Each of the 15 crystals of three elements in the table was calculated with PET-OMAD-S in UPET 0.3.1, and the rows give the resulting minimum optical phonon frequency, bulk modulus, longitudinal speed of sound and entropy at 298 K.

```
crystal      structure  min. optical phonon at Γ (cm⁻¹)  bulk modulus (GPa)  longitudinal speed of sound (km/s)  entropy at 298 K (J/(K·mol of atoms))
TiAlNi2        Heusler                           114.58                 164                               6.233                                  29.83
FeW2B2            Immm                           172.34                 323                               6.263                                  20.66
CaMoO4          I4_1/a                           104.26                  81                               5.434                                  20.82
PtSnO4            P2/m                           149.55                 205                               5.935                                  18.31
AlNiCu            P3m1                           114.37                 143                               5.712                                  28.71
LuRu2Si2        I4/mmm                            78.95                 159                               5.204                                  29.72
MgGeS3             R-3                           102.10                  76                               5.886                                  26.39
TlAgTe            Pnma                            23.35                  43                               2.492                                  57.40
YNiSb     half-Heusler                           168.05                  97                               4.896                                  34.49
Ga2InSb3          Imm2                            40.83                  45                               3.661                                  41.37
K2AgP             Cmcm                            72.34                  24                               3.533                                  40.70
Y3AlC            Pm-3m                           101.57                  79                               6.138                                  31.90
MgPb2S3          P-3m1                            57.16                  60                               4.136                                  38.36
Li2GaRh          F-43m                           183.27                  89                               4.811                                  25.92
KNbO3              R3m                           174.50                 123                               6.233                                  21.19
```

Crystals with a higher minimum optical phonon frequency tend to have a lower entropy at 298 K. The tendency does not hold for YNiSb compared with MgGeS3. With 168.05 cm⁻¹ its minimum optical phonon frequency is higher than the 102.10 cm⁻¹ of MgGeS3, while its entropy at 298 K of 34.49 J/(K·mol of atoms) is higher than 26.39 J/(K·mol of atoms). In the minimum optical phonon frequency column, the top value is found for Li2GaRh and the bottom value for TlAgTe, 183.27 cm⁻¹ and 23.35 cm⁻¹ respectively.